# Point defects in crystals that contain magnesium, with calculated outward shift of the neighbours and maximum shift of a host atom

The following 6 point defects in crystals that contain magnesium were calculated with rVV10 in the unnamed code, and the table reports their outward shift of the neighbours and maximum shift of a host atom.

| crystal | crystal structure | defect | mean outward shift of neighbours (Å) | max. shift of a host atom (Å) |
|---|---|---|---|---|
| MgGe2Br6 | P-3m1 | Br vacancy (site 2 of 3), cell of 35 atoms | −0.178 | 0.26 |
| MgGeSn2O4 | Pm | Ge-on-Sn antisite (site 2 of 2), cell of 32 atoms | −0.046 | 0.13 |
| MgCl2 | CdI2 type | Mg vacancy, +1% biaxial strain in the (0001) plane, cell of 26 atoms | 0.015 | 0.05 |
| Mg2FeBr5Cl | P3m1 | Mg vacancy (next to 6 Br), cell of 35 atoms | 0.040 | 0.09 |
| MgO | rock salt | Mg vacancy, cell of 53 atoms | 0.114 | 0.11 |
| MgH2O2 | P-3m1 | Mg vacancy, cell of 44 atoms | 0.281 | 0.29 |

Of all entries, the Mg vacancy in MgH2O2 shows the largest maximum shift of a host atom (0.29 Å). At the other end stands the Mg vacancy in MgCl2, with 0.05 Å. The maximum shifts of a host atom and outward shifts of the neighbours listed here do not follow each other in any evident way.